We calculated the minimum direct gaps of 16 crystals that contain oxygen with revPBE+D3(BJ), using Quantum ESPRESSO, and the results are collected in the table. For the structures themselves we relied on a previous relaxation with PBE. The mean atomic mass is not a calculated result. It follows directly from the formula.

```json
[
  {"crystal": "CuBiSeO (P4/nmm)", "minimum direct gap (eV)": 0.34, "mean atomic mass (u)": 92},
  {"crystal": "Lu2O3 (R-3c)", "minimum direct gap (eV)": 4.81, "mean atomic mass (u)": 80},
  {"crystal": "GaBiO4 (P3_121)", "minimum direct gap (eV)": 1.12, "mean atomic mass (u)": 57},
  {"crystal": "SnO2 (C2/c)", "minimum direct gap (eV)": 1.10, "mean atomic mass (u)": 50},
  {"crystal": "K2MgPbO4 (F-43m)", "minimum direct gap (eV)": 1.35, "mean atomic mass (u)": 47},
  {"crystal": "AlGa3Cu4O8 (P-3m1)", "minimum direct gap (eV)": 1.71, "mean atomic mass (u)": 39},
  {"crystal": "AlGaO3 (C2/m)", "minimum direct gap (eV)": 3.18, "mean atomic mass (u)": 29},
  {"crystal": "CaGa2Si2O8 (P-3c1)", "minimum direct gap (eV)": 4.03, "mean atomic mass (u)": 28},
  {"crystal": "CsBe2BO3F2 (R32)", "minimum direct gap (eV)": 6.29, "mean atomic mass (u)": 28},
  {"crystal": "Al2O3 (R-3c)", "minimum direct gap (eV)": 5.96, "mean atomic mass (u)": 20},
  {"crystal": "Si2N2O (Cmc2_1)", "minimum direct gap (eV)": 5.11, "mean atomic mass (u)": 20},
  {"crystal": "SiO2 (rutile)", "minimum direct gap (eV)": 5.13, "mean atomic mass (u)": 20},
  {"crystal": "SiO2 (I-42d)", "minimum direct gap (eV)": 5.97, "mean atomic mass (u)": 20},
  {"crystal": "SiO2 (C2/c)", "minimum direct gap (eV)": 5.84, "mean atomic mass (u)": 20},
  {"crystal": "KBe2BO3F2 (R32)", "minimum direct gap (eV)": 6.40, "mean atomic mass (u)": 17},
  {"crystal": "NaBe2BO3F2 (R32)", "minimum direct gap (eV)": 6.01, "mean atomic mass (u)": 15}
]
```

The minimum direct gap spans from 0.34 eV for CuBiSeO up to 6.40 eV for KBe2BO3F2. If we compare the minimum direct gap with the mean atomic mass, the one generally rises as the other falls, though not in every case.

One exception is CsBe2BO3F2 compared with Si2N2O. Although the minimum direct gap of CsBe2BO3F2 is larger, at 6.29 eV against 5.11 eV, its mean atomic mass of 28 u is higher than the 20 u of Si2N2O. Averaged over the 3 crystals that contain beryllium, the minimum direct gap comes to 6.23 eV. For the remaining crystals the mean is 3.51 eV.